The table below gives the minimum optical phonon frequency and mean nearest-neighbour distance of 9 crystals of space group Cm, all calculated with PBE in VASP.

```
crystal       min. optical phonon at Γ (cm⁻¹)  mean nearest-neighbour distance (Å)
In2SiGeO7                               95.93                               1.7746
ScAl2GaN4                              172.74                               1.9342
AlGaIn2N4                               92.08                               1.9887
CuAg2TeS3Cl                             32.93                               2.3877
CuAg2TeS3Br                             31.85                               2.4106
Ga2AsP                                  65.02                               2.4153
Ga4Sb2AsP                               46.18                               2.4916
Al3Ga2Sb2As3                            55.85                               2.5214
AlIn5Sb6                                30.79                               2.8133
```

Broadly, the larger the mean nearest-neighbour distance, the lower the minimum optical phonon frequency, though the rule is not strict. There are exceptions, such as Al3Ga2Sb2As3 compared with CuAg2TeS3Br. The mean nearest-neighbour distance is larger for Al3Ga2Sb2As3, at 2.5214 Å rather than 2.4106 Å, and yet the minimum optical phonon frequency is higher, at 55.85 cm⁻¹ rather than 31.85 cm⁻¹. Comparing Ga2AsP with CuAg2TeS3Cl turns up another exception. The mean nearest-neighbour distance of Ga2AsP is larger at 2.4153 Å, against 2.3877 Å for CuAg2TeS3Cl, whereas its minimum optical phonon frequency is higher, at 65.02 cm⁻¹ against 32.93 cm⁻¹.